### Indium-doped crystals: computed change in volume per atom, substitution energy and density of states near the Fermi level

For 8 indium-doped crystals, the change in volume per atom, substitution energy and density of states near the Fermi level were calculated with r2SCAN using the unnamed code, and the results are collected in the following table.

\begin{tabular}{lrrrrr}
\hline
crystal & crystal structure & defect & change in volume (\%) & substitution energy (eV) & DOS within 0.4 eV of the Fermi level (states/eV per atom) \\
\hline
PdSe2 & Pa-3 & In-doped, cell of 24 atoms & 3.24 & -0.1 & 0.532 \\
Ti3VSi2Ge2 & Pmmm & In-doped, cell of 32 atoms & 1.18 & 1.2 & 0.606 \\
AgAu3 & I4/mmm & In-doped, cell of 32 atoms & 0.62 & -0.4 & 0.269 \\
HfNi2Si2 & I4/mmm & In-doped, cell of 25 atoms & 3.38 & 2.5 & 0.549 \\
ZrHfTi2Si4 & P-1 & In-doped, cell of 32 atoms & 2.06 & 1.8 & 0.363 \\
TiNbAl6 & C2/m & In-doped, cell of 24 atoms & 1.70 & 0.8 & 0.303 \\
Si5Ge5SnC & Pm & In-doped, cell of 24 atoms & 2.29 & -1.0 & 0.116 \\
GaCo & CsCl type & In-doped, cell of 32 atoms & 1.84 & 1.3 & 0.604 \\
\hline
\end{tabular}

In most cases, a crystal with a higher density of states near the Fermi level also has a higher substitution energy. Against this trend, In-doped Ti3VSi2Ge2 has a higher density of states near the Fermi level than In-doped HfNi2Si2 (0.606 states/eV per atom and 0.549 states/eV per atom), but a substitution energy that is lower, 1.2 eV as opposed to 2.5 eV.

In what follows, defects are neutral, and each energy assumes that atoms are exchanged with the pure elements.